Calculated mean nearest-neighbour distance and in-plane Young's modulus of sheets that contain sulfur

In a series of unnamed-code calculations with PBEsol, the mean nearest-neighbour distance and in-plane Young's modulus were determined for 9 sheets that contain sulfur, and the table summarizes the outcome.

```
crystal       mean nearest-neighbour distance (Å)  in-plane Young's modulus (N/m)
GeS                                         2.377                           32.95
In6TeSe3S2                                  2.609                           50.08
GaIn5Te2Se3S                                2.572                           50.54
ZrHfTe2SeS                                  2.672                           54.11
Ti3SeS5                                     2.404                           73.38
TaWTe3S                                     2.559                           87.27
Li3Ga2FeS6                                  2.316                           36.76
Ge2SeS                                      2.439                           40.72
Ga2SeS                                      2.363                           77.15
```

The mean nearest-neighbour distance of ZrHfTe2SeS, 2.672 Å, is the largest in the set, whereas that of Li3Ga2FeS6, 2.316 Å, is the smallest. The values of in-plane Young's modulus give no useful indication of the mean nearest-neighbour distance within this set of crystals.